Mean nearest-neighbour distance, band gap and density computed for a set of crystals that contain cadmium

We ran AM05 calculations in SIESTA on 14 crystals that contain cadmium and collected their mean nearest-neighbour distance, band gap and density in the table below.

```
crystal       structure  mean nearest-neighbour distance (Å)  band gap (eV)  density (g/cm³)
Mg3CdSe2S2         Cmm2                                 2.52           2.30              3.3
ZnCdSe2            P3m1                                 2.52           0.86              5.4
Cd6Se5S            P3m1                                 2.60           0.79              5.5
ZnCd3Se4          P-43m                                 2.52           0.84              5.6
Mg2ZnCdO4        P4/mmm                                 2.21           0.23              5.6
CdTe        zinc blende                                 2.84           0.74              5.7
Cd4Te3Se             Cm                                 2.73           0.62              5.8
CdTiO3              R-3                                 1.95           3.01              5.8
BaCd          CsCl type                                 3.58           0.00              5.9
CdHgS2             Ima2                                 2.53           0.40              6.3
ZnCd3O4           P-43m                                 2.06           0.00              6.5
Cd2SiSnO6            R3                                 1.93           0.72              6.7
Cd2AgAuPb2         F222                                 2.93           0.00             11.3
CdAu               R-3m                                 2.90           0.00             14.2
```

The band gap and the density mostly move in opposite directions here, with a few crystals out of step. Take CdTiO3 (band gap 3.01 eV, density 5.8 g/cm³) and Cd6Se5S (band gap 0.79 eV, density 5.5 g/cm³). The first has the larger band gap, but its density is higher, which goes against the trend. We see the same kind of break with Cd2SiSnO6 and Mg2ZnCdO4 too. For band gap, Cd2SiSnO6 has 0.72 eV and Mg2ZnCdO4 has 0.23 eV, so the band gap of Cd2SiSnO6 is larger. For density, however, Cd2SiSnO6 has 6.7 g/cm³ and Mg2ZnCdO4 has 5.6 g/cm³, which means the density of Cd2SiSnO6 is higher. Of all the entries, CdAu has the highest density, at 14.2 g/cm³, and Mg3CdSe2S2 has the lowest, at 3.3 g/cm³. Split the table in two: the 5 crystals that contain selenium average 5.1 g/cm³ in density, and the rest average 7.6 g/cm³.